This report covers 10 crystals of space group R3m that contain nitrogen. Their band gaps were obtained from vdW-DF-cx calculations carried out in SIESTA and are given in the following table. Prior to these calculations, the crystal structures had been relaxed with PBEsol. The mean atomic mass is given by the composition and is therefore independent of the calculations reported here.

```
crystal    band gap (eV)  mean atomic mass (u)
Ga4As2PN            0.00                    59
Al4As2PN            0.00                    38
Ni3Sn2IN            0.00                    79
HfTiCN              0.00                    63
YSc3Al3N7           0.20                    29
CaSbCN              0.30                    47
B2PN                0.22                    17
GaAlN2              2.70                    31
AlBN2               2.87                    16
In4As2PN            0.00                    82
```

On the whole, mean atomic mass and band gap move in opposite directions across the table, although individual crystals depart from this. One departure from the trend concerns CaSbCN and YSc3Al3N7. With a mean atomic mass of 47 u, CaSbCN lies above YSc3Al3N7 at 29 u, but its band gap, 0.30 eV, is larger than that of YSc3Al3N7, 0.20 eV. A distinction can be drawn between the 4 crystals that contain aluminium, with a mean band gap of 1.44 eV, and the rest, with 0.09 eV.